Table: densities of states near the Fermi level for crystals that contain copper

For this entry we calculated the densities of states near the Fermi level of 10 crystals that contain copper, using revPBE as implemented in SIESTA. The crystal structures were relaxed beforehand with PBEsol, not with the method used for these values. The mean atomic mass column is taken from the formula, not from any of the runs.

```
crystal    structure  DOS within 0.2 eV of the Fermi level (states/eV per atom)  mean atomic mass (u)
In2Cu         I4/mcm                                                       0.36                    98
Cu3Ag3Sn2         Pm                                                       0.23                    94
Cu2AgSn       Pmn2_1                                                       0.28                    88
ZrCu              Cm                                                       0.98                    77
LaNiCu4         Cmmm                                                       0.53                    75
Ni2CuSn      Heusler                                                       0.54                    75
SrCu2As2      I4/mmm                                                       0.36                    73
Al2CuAg2      I4/mmm                                                       0.19                    67
Al5CuWMo      P4/mmm                                                       0.11                    60
Al2Co2Cu      I4/mmm                                                       0.72                    47
```

The density of states near the Fermi level ranges from 0.11 states/eV per atom for Al5CuWMo up to 0.98 states/eV per atom for ZrCu. Plotting the density of states near the Fermi level against the mean atomic mass for this set gives no clear pattern.